A table of change in volume per atom, distance to the site's neighbours and maximum gap near the Fermi level for point defects in crystals that contain oxygen

All of the numbers in the following table come from calculations with PBEsol, run in the unnamed code. They give the change in volume per atom, distance to the site's neighbours and maximum gap near the Fermi level of 8 point defects in crystals that contain oxygen.

```
crystal,crystal structure,defect,change in volume (%),mean distance to neighbours (Å),max. gap near the Fermi level (eV)
Mg2ZnO3,P2/m,"Au-doped, cell of 48 atoms",1.97,2.2822,0.79
LiNbO2,P6_3/mmc,25% Se,19.50,2.6034,0.97
Ta2O5,Pmmn,12.5% V,-1.77,1.9122,1.57
ZrHf2TiO8,C222,"N-doped, cell of 48 atoms",0.30,2.1084,1.67
Zr3TiO8,P-43m,12.5% N,1.11,1.8891,2.71
Y2O3,Ia-3,"Se-doped, cell of 40 atoms",2.80,2.6616,3.08
AlHO2,Pa-3,"N-doped, cell of 32 atoms",1.18,1.3219,4.11
MgAl2O4,spinel,"S-doped, cell of 56 atoms",2.16,2.2692,4.22
```

There is a clear trend between the distance to the site's neighbours and the change in volume per atom. On the whole, the crystals with a larger distance to the site's neighbours also show a larger change in volume per atom. Not every pair follows the trend, however. Ta2O5 with 12.5% V has a larger distance to the site's neighbours than N-doped AlHO2, with 1.9122 Å compared with 1.3219 Å, but its change in volume per atom of −1.77 % is smaller than the 1.18 % of N-doped AlHO2. If we sort the table by distance to the site's neighbours, Se-doped Y2O3 comes out on top with 2.6616 Å, and N-doped AlHO2 sits at the bottom with 1.3219 Å.